**Results for crystals that contain nitrogen: density and elastic constant C12**

Listed below are the density and elastic constant C12 of 8 crystals that contain nitrogen, as calculated with PET-MAD-S 1.6 using UPET.

| crystal | structure | density (g/cm³) | C12 (GPa) |
|---|---|---|---|
| Hf2MoN3 | P-3m1 | 12.297 | 196.6 |
| Zr2Mo2C3N | R-3m | 7.614 | 192.9 |
| VN | wurtzite | 5.060 | 189.7 |
| ZrTaN2 | P-6 | 10.289 | 173.4 |
| ZrHfN2 | R3m | 8.232 | 144.5 |
| Ga2SbAsN2 | P3m1 | 5.822 | 98.7 |
| Sc3BN4 | I4/mmm | 3.987 | 80.2 |
| Y2Sc5N7 | R-3m | 4.859 | 79.5 |

The density ranges from 3.987 g/cm³ for Sc3BN4 to 12.297 g/cm³ for Hf2MoN3. The densities and elastic constants C12 in the table are broadly correlated: crystals with a higher density mostly show a higher elastic constant C12. An exception to this trend is ZrTaN2: its density is higher than that of Zr2Mo2C3N (10.289 g/cm³ vs 7.614 g/cm³), yet its elastic constant C12 is lower (173.4 GPa vs 192.9 GPa).